# Calculated ionisation energy and minimum direct gap of films that contain selenium

Table below has 6 films that contain selenium. Columns: ionisation energy and minimum direct gap. All values calculated with LDA in SIESTA 5.4.2. Crystal structures: relaxed with HSE06 first. The values here were calculated on those.

```
crystal,crystal structure,film,ionisation energy (eV),minimum direct gap (eV)
Mg2CdSe3(010),Cc,6.3 Å,6.101,2.25
Zn2Cd2SeS3(11-20),R3m,10.0 Å,5.936,1.77
MgSnPbSe3(11-20),P3m1,8.3 Å,4.881,1.55
ZnInAsSe(11-20),R3m,8.3 Å,5.447,1.33
CdSn4Se5(100),I4/m,9.3 Å,4.579,0.84
SnPb4TeSe4(010),R3m,6.5 Å,4.752,0.79
```

Crystals with a larger minimum direct gap mostly have a higher ionisation energy too. Not without exceptions. Not all pairs follow. For MgSnPbSe3(11-20), minimum direct gap is 1.55 eV and ionisation energy is 4.881 eV. For ZnInAsSe(11-20), minimum direct gap is 1.33 eV and ionisation energy is 5.447 eV. So the larger minimum direct gap comes with the lower ionisation energy here. The minimum direct gap of Mg2CdSe3(010) is the largest here, 2.25 eV. That of SnPb4TeSe4(010) is the smallest, 0.79 eV.